## A table of calculated bulk modulus, maximum zone-centre phonon frequency without LO shift, longitudinal speed of sound and mean nearest-neighbour distance for crystals of space group C2/m

The table lists the bulk modulus, maximum zone-centre phonon frequency without LO shift, longitudinal speed of sound and mean nearest-neighbour distance of 10 crystals of space group C2/m, calculated with MACE-MPA-0 in MACE.

| crystal | bulk modulus (GPa) | max. phonon at Γ, no LO shift (cm⁻¹) | longitudinal speed of sound (km/s) | mean nearest-neighbour distance (Å) |
|---|---|---|---|---|
| Al4SiO8 | 187.01 | 897 | 9.79 | 1.78 |
| Ti3VO8 | 197.87 | 740 | 8.83 | 1.96 |
| Ta3AlC4 | 324.74 | 676 | 6.83 | 2.19 |
| AlGaCu2O4 | 148.13 | 670 | 6.50 | 1.90 |
| Mg2CdHg3O6 | 86.54 | 636 | 3.89 | 2.06 |
| Hf2Ti2VN5 | 238.22 | 594 | 6.69 | 2.10 |
| Ba2Sn3O8 | 91.98 | 567 | 4.87 | 2.17 |
| TaNb4P5 | 146.69 | 388 | 5.66 | 2.47 |
| MnFe3Ni8 | 190.04 | 283 | 6.15 | 2.50 |
| Cu5Pt | 149.15 | 227 | 4.42 | 2.60 |

A larger mean nearest-neighbour distance was, as a rule, accompanied by a lower maximum zone-centre phonon frequency without LO shift. The tendency did not hold for Ta3AlC4 compared with Mg2CdHg3O6: with a larger mean nearest-neighbour distance (2.19 Å against 2.06 Å), Ta3AlC4 had a higher maximum zone-centre phonon frequency without LO shift, 676 cm⁻¹ against 636 cm⁻¹.

The maximum zone-centre phonon frequency without LO shift ranged from 227 cm⁻¹ for Cu5Pt to 897 cm⁻¹ for Al4SiO8. Averaged over the 5 crystals that contain oxygen, the maximum zone-centre phonon frequency without LO shift was 702 cm⁻¹. The remaining crystals averaged 434 cm⁻¹. Calculations of this kind did not establish whether all of these crystals can be made, and some exist only on paper.